## Computed elastic constant C11, elastic constant C44 and minimum optical phonon frequency for crystals of space group Pm-3m

Computed with PET-OMat-S (UPET 0.3.1): elastic constant C11, elastic constant C44 and minimum optical phonon frequency for 9 crystals of space group Pm-3m.

```
crystal,C11 (GPa),C44 (GPa),min. optical phonon at Γ (cm⁻¹)
SrCd3Se4,101,21.87,28
GaFe3N,320,104.92,141
Cu3SbTe4,131,10.34,41
TiCr3N4,515,81.52,87
TlCo3N,285,74.23,132
CoRu3Si8,195,55.09,-76
SrB6,420,76.81,170
Mg3ZnN,127,57.28,145
ZrRu3C,475,158.79,155
```

At 170 cm⁻¹, the minimum optical phonon frequency of SrB6 is the highest here. The minimum optical phonon frequency of CoRu3Si8, -76 cm⁻¹, is the lowest. Crystals with a higher elastic constant C44 mostly have a higher minimum optical phonon frequency too. Compare TiCr3N4 and Mg3ZnN: the elastic constant C44 of TiCr3N4 is higher (81.52 GPa against 57.28 GPa), while its minimum optical phonon frequency is lower (87 cm⁻¹ against 145 cm⁻¹). A further case is GaFe3N, whose elastic constant C44 of 104.92 GPa is higher than the 76.81 GPa of SrB6, even though its minimum optical phonon frequency of 141 cm⁻¹ is lower than the 170 cm⁻¹ of SrB6. Any negative phonon frequency in the table is really an imaginary frequency, so this form of the structure is not stable.